Here we compare density, minimum optical phonon frequency, elastic constant C44 and Young's modulus for 19 crystals of space group P3m1. The values come from calculations with PET-OMat-S, run in UPET 0.3.1.

```
crystal	density (g/cm³)	min. optical phonon at Γ (cm⁻¹)	C44 (GPa)	Young's modulus (GPa)
Ga2InBSb4	5.48	14.7	5.50	36.69
Mg2Cd2TeS3	3.83	30.9	14.93	41.67
Zn2HgTe2S	5.98	23.0	15.75	44.28
In4Sb3P	5.23	24.5	15.96	49.46
Zn2Cd4Se3S3	4.88	24.8	16.29	49.67
Zn3Hg3SeS5	5.98	22.1	20.76	59.06
In4As3P	5.14	36.0	22.62	66.83
Mg2Zn4SeS5	3.50	36.1	21.45	67.27
Ge4SnC	5.34	42.0	28.85	70.20
Zn2Be2Te2SeS	4.74	37.4	25.89	70.78
Si5Sn3	4.03	35.0	26.77	73.81
NiAuSnBi	11.19	75.3	30.36	74.14
Al3In3As5P	4.44	32.7	27.27	80.35
TiCuAg	7.75	73.9	41.53	87.94
Ga2AsP	4.56	60.5	34.95	103.76
TaSi2SnC2	7.29	67.5	3.14	112.48
Ti2Al9Ni2Cu2	4.12	70.7	58.69	138.45
Si14GeC	2.56	51.8	50.43	140.82
HfMoC	11.18	135.4	66.92	218.13
```

As a rule, a higher elastic constant C44 goes with a higher Young's modulus. Some crystals may not follow it. Take In4As3P and TaSi2SnC2. In4As3P has the higher elastic constant C44, 22.62 GPa against 3.14 GPa. But its Young's modulus is lower, 66.83 GPa against 112.48 GPa. At the top of the range is HfMoC, with the highest elastic constant C44: 66.92 GPa. At the bottom is TaSi2SnC2, with 3.14 GPa.

Calculations of this kind do not show whether all of these crystals can be made. Some exist only on paper.